Here you will find 7 point defects in crystals that contain boron, each with its defect formation energy and density of states near the Fermi level as calculated in VASP at the r2SCAN level.

| crystal | crystal structure | defect | defect formation energy (eV) | DOS within 0.4 eV of the Fermi level (states/eV per atom) |
|---|---|---|---|---|
| Lu2AlGaB8 | Amm2 | Ga-on-Lu antisite, cell of 24 atoms | 5.2 | 0.149 |
| Ta3B4 | Immm | Ta vacancy (7-fold site), cell of 34 atoms | 1.2 | 0.192 |
| YB2 | P6/mmm | H interstitial, cell of 25 atoms | 0.1 | 0.260 |
| WB2 | P6_3/mmc | B vacancy (site 2 of 3), cell of 47 atoms | −0.7 | 0.267 |
| Ta2BP | R-3m | Ta vacancy, cell of 27 atoms | 3.8 | 0.349 |
| Ta2VB6 | R-3m | Ta-on-V antisite, cell of 36 atoms | 0.2 | 0.355 |
| ThRu2B2 | Fddd | B vacancy, cell of 29 atoms | 2.5 | 0.377 |

In this table, the defect formation energy and the density of states near the Fermi level show no clear relation. Each defect is neutral, and its energy is taken relative to the pure elements, with which atoms are exchanged.